# Computed elastic constant C12, formation energy and longitudinal speed of sound across crystals that contain mercury

Here we collect 11 crystals that contain mercury and their elastic constant C12, formation energy and longitudinal speed of sound. Every value was calculated with PET-OMAD-S, using UPET. Calculations like these don't tell us whether all of these crystals can actually be made, and some of them exist only on paper.

| crystal | structure | C12 (GPa) | formation energy (eV/atom) | longitudinal speed of sound (km/s) |
|---|---|---|---|---|
| CdHgSeS | P3m1 | 48 | -0.3794 | 3.308 |
| MgZn4Hg3S8 | R3m | 46 | -0.6335 | 4.189 |
| LaHg3 | Cu3Au type | 43 | -0.4456 | 2.362 |
| MgHg2SeS2 | I-4m2 | 36 | -0.5934 | 3.474 |
| Hg3Te2S | I-4m2 | 25 | -0.1313 | 2.789 |
| Zn6CdHgS8 | P3m1 | 53 | -0.7012 | 4.682 |
| ZnHg3Se4 | P3m1 | 44 | -0.2959 | 3.110 |
| Zn3HgTe2Se2 | P3m1 | 40 | -0.3956 | 3.358 |
| NaAgHgTe2 | P-4m2 | 21 | -0.2553 | 2.856 |
| CdHg5Te3S3 | P3m1 | 39 | -0.1630 | 2.942 |
| K4HgP2 | R-3m | 11 | -0.3764 | 3.133 |

There is a rough trend that the formation energy is lower where the longitudinal speed of sound is higher. ZnHg3Se4 and LaHg3 do not follow this. The longitudinal speed of sound of ZnHg3Se4 is higher (3.110 km/s versus 2.362 km/s), but its formation energy of -0.2959 eV/atom is higher than the -0.4456 eV/atom of LaHg3. If we split the table, the 4 crystals that contain tellurium average -0.2363 eV/atom in formation energy, and the remaining ones -0.4893 eV/atom.